This table gives maximum shift of a host atom, outward shift of the neighbours and defect formation energy for 6 point defects in crystals that contain lithium. Calculations done in VASP at the PBE+D3(BJ) level.

| crystal | crystal structure | defect | max. shift of a host atom (Å) | mean outward shift of neighbours (Å) | defect formation energy (eV) |
|---|---|---|---|---|---|
| LiAuI4 | P2_1/c | Li-on-Au antisite, cell of 24 atoms | 1.0 | 0.01 | −1.45 |
| LiScS2 | P3m1 | Sc-on-Li antisite (4-fold site), cell of 36 atoms | 0.4 | 0.06 | 0.64 |
| LiAgAu2I8 | P-1 | Au vacancy (site 2 of 2), cell of 23 atoms | 0.9 | −0.11 | 1.07 |
| LiTi3S6 | P-3m1 | Li vacancy, cell of 39 atoms | 0.0 | 0.00 | 2.05 |
| LiTi3Se6 | P-3m1 | Ti vacancy (site 1 of 2), cell of 29 atoms | 0.2 | −0.06 | 4.61 |
| LiInO2 | P4/nmm | In vacancy, +1.5% biaxial strain in the (001) plane, cell of 31 atoms | 0.3 | 0.28 | 7.03 |

The In vacancy in LiInO2 has the highest defect formation energy in the table, 7.03 eV. The Li-on-Au antisite in LiAuI4 has the lowest, −1.45 eV. Where the maximum shift of a host atom is larger, the defect formation energy is mostly lower. The In vacancy in LiInO2 is an exception with respect to the Li vacancy in LiTi3S6. Its maximum shift of a host atom is larger (0.3 Å against 0.0 Å), but its defect formation energy is higher (7.03 eV against 2.05 eV).